Consider the following 12 crystals of four elements. Their mean nearest-neighbour distance, density and formation energy were calculated using VASP at the PBEsol level, and the results are given in the table. The mean atomic mass column is obtained from the formula alone, not from the computed results.

```
crystal      structure  mean nearest-neighbour distance (Å)  density (g/cm³)  mean atomic mass (u)  formation energy (eV/atom)
Fe3CoNi4Pd4       Pmm2                                2.550             10.1                    74                      -0.036
Mn2GaCo4Ge        R-3m                                2.428              9.0                    61                      -0.276
NbCr2AlSe6          R3                                2.494              5.9                    70                      -0.608
Li4Cu4As3P        Amm2                                2.462              5.1                    45                      -0.400
Sr6SeCN2        P4/mmm                                2.686              4.3                    64                      -0.402
Mn2FeCoNi12       Pmmm                                2.450              9.0                    58                      -0.058
ZrTiVN3           I4mm                                2.054              6.4                    39                      -1.622
SrHfTi2O6          R32                                2.010              6.6                    46                      -3.047
BaAl9FeNi        P-6m2                                2.512              3.9                    41                      -0.389
Si3Ge2PbN8          Pm                                1.786              5.4                    39                      -0.441
Ti2NbCN2          I4mm                                2.101              6.4                    38                      -1.429
Ga2In2Bi3P        Pmm2                                2.618              6.8                   128                       0.019
```

As a general tendency, where the mean nearest-neighbour distance is larger, the mean atomic mass is higher too. This does not hold for every pair. Although the mean nearest-neighbour distance of BaAl9FeNi (2.512 Å) is larger than that of Mn2GaCo4Ge (2.428 Å), the mean atomic mass of BaAl9FeNi is lower: 41 u against 61 u. At one end of the range of mean nearest-neighbour distances stands Sr6SeCN2, with 2.686 Å. At the other end is Si3Ge2PbN8, with 1.786 Å.